## Maximum atomic spin moment and work function across films with (100) faces

The table below holds calculated values of maximum atomic spin moment and work function for 11 films with (100) faces. All of them come from PBE runs in GPAW. A relaxation with PBEsol provides the crystal structures used here.

```
crystal,crystal structure,film,max. spin moment of an atom (μB),work function (eV)
Ti3Nb3Se2O10(100),–,"10 Å, Se at the surface",0.48,5.07
NiPdPt3(100),–,"8 Å, Ni at the surface",0.81,5.11
Ni3AuPd2(100),–,"13 Å, Au at the surface",0.83,5.20
NiPd(100),–,"13 Å, Pd at the surface",0.89,5.05
CoIr2(100),Immm,5.3 Å,1.69,4.89
MnAlGe(100),P4/nmm,7.7 Å,2.59,4.56
FeCo(100),Cmmm,5.6 Å,2.81,3.43
Mn2As(100),–,"7 Å, Mn at the surface",2.90,4.07
MnAs(100),Pnma,10.8 Å,3.11,4.76
Mn3CuAs2(100),–,"7 Å, Cu at the surface",3.16,4.34
MnCuAs(100),P4/nmm,5.3 Å,3.34,4.37
```

In most pairs of crystals, the one with the larger maximum atomic spin moment has the smaller work function. MnCuAs(100) breaks the pattern relative to FeCo(100). Its maximum atomic spin moment is larger (3.34 μB against 2.81 μB), and still its work function is larger (4.37 eV against 3.43 eV). Ni3AuPd2(100) and Ti3Nb3Se2O10(100) also break the tendency: Ni3AuPd2(100) has the larger maximum atomic spin moment (0.83 μB against 0.48 μB), yet its work function is larger than that of Ti3Nb3Se2O10(100) (5.20 eV against 5.07 eV). Of the crystals, 5 contain manganese. Their mean maximum atomic spin moment is 3.02 μB, compared with 1.25 μB for the rest. MnCuAs(100) has the largest maximum atomic spin moment in the table, 3.34 μB, and Ti3Nb3Se2O10(100) the smallest, 0.48 μB.